Here are the Debye temperature, lattice parameter a, Poisson's ratio and longitudinal speed of sound for 8 crystals with the wurtzite structure. All values were calculated with LDA, using SIESTA.

\begin{tabular}{lrrrr}
\hline
crystal & elastic Debye temperature (K) & a (Å) & Poisson's ratio & longitudinal speed of sound (km/s) \\
\hline
ZnS & 344.5 & 3.772 & 0.345 & 5.61 \\
CdSe & 178.2 & 4.267 & 0.387 & 3.73 \\
CdS & 216.8 & 4.064 & 0.394 & 4.42 \\
AgI & 100.6 & 4.520 & 0.437 & 2.84 \\
CdTe & 157.4 & 4.553 & 0.365 & 3.28 \\
CdO & 199.0 & 3.616 & 0.434 & 4.30 \\
ZnO & 350.1 & 3.183 & 0.410 & 5.97 \\
ZnSe & 255.5 & 3.974 & 0.357 & 4.51 \\
\hline
\end{tabular}

The smallest lattice parameter a belongs to ZnO, at 3.183 Å. The largest belongs to CdTe, at 4.553 Å. On the whole, the lattice parameter a tends to be smaller where the Debye temperature is higher. ZnSe and CdO go against this. The Debye temperature of ZnSe is higher (255.5 K against 199.0 K), but its lattice parameter a is larger than that of CdO (3.974 Å against 3.616 Å). Taking the 3 crystals that contain zinc on their own, their lattice parameter a averages 3.643 Å, against 4.204 Å for the rest.